Point defects in crystals that contain silicon and their density of states near the Fermi level, distance to the site's neighbours and change in volume per atom

We look at the density of states near the Fermi level, distance to the site's neighbours and change in volume per atom of 17 point defects in crystals that contain silicon. The numbers are calculated, not measured. The method is r2SCAN, and the program is VASP.

```
crystal     crystal structure                                           defect  DOS within 0.4 eV of the Fermi level (states/eV per atom)  mean distance to neighbours (Å)  change in volume (%)
CrCo2Si               Heusler                       Fe-doped, cell of 32 atoms                                                        0.4                             2.40                  0.05
Nb2Si3C5                 P3m1                                         16.7% Sb                                                        0.3                             2.42                 11.29
SnGeSiC                P6_3mc                       Al-doped, cell of 32 atoms                                                        0.1                             2.43                  0.43
NiCuSi           half-Heusler                       Au-doped, cell of 24 atoms                                                        0.5                             2.43                  2.26
NiPdSi                  P-62m                                         11.1% Ge                                                        0.3                             2.53                  0.86
SrAlSi                  P-6m2                       Cd-doped, cell of 24 atoms                                                        0.4                             2.53                  1.00
SiSn2C                  P-4m2                       Bi-doped, cell of 32 atoms                                                        0.1                             2.54                  1.25
TiTaSi4                  Amm2                                         12.5% Ge                                                        0.4                             2.61                  1.62
SiGe5Sn4                 Imm2                                           25% Sb                                                        0.2                             2.65                  1.58
W2Si3Ge                    Cm                                         16.7% Ga                                                        0.2                             2.66                 −0.01
Pt2SiGe                Pmn2_1                                         12.5% Ga                                                        0.2                             2.69                 −0.28
Pt3IrSi4                   Pm                                         8.33% Ag                                                        0.2                             2.69                  0.53
Ti3TaSi4                 Pmmm                        W-doped, cell of 32 atoms                                                        0.5                             2.77                  0.16
ZrTiSi2Ge2                 P2                                         16.7% Hf                                                        0.3                             2.84                  0.90
NiPd2PtSi4               P4mm  25% Sb, −2.4% biaxial strain in the (001) plane                                                        0.4                             2.84                  8.99
Ti2Si3Ge                 P2/c                                         8.33% Nb                                                        0.3                             2.87                  0.30
ThSi2                I4_1/amd                                           25% La                                                        0.6                             3.19                  1.24
```

The change in volume per atom and the distance to the site's neighbours show no clear relation in this table. ThSi2 with 25% La has the largest distance to the site's neighbours here, 3.19 Å. Fe-doped CrCo2Si has the smallest, 2.40 Å.

Consider the 3 crystals that contain carbon. Their distance to the site's neighbours averages 2.46 Å. For all other crystals, the average is 2.69 Å. For Bi-doped SiSn2C and ThSi2 with 25% La, the change in volume per atom nearly matches, at 1.25 % and 1.24 %. The distance to the site's neighbours clearly does not, at 2.54 Å and 3.19 Å.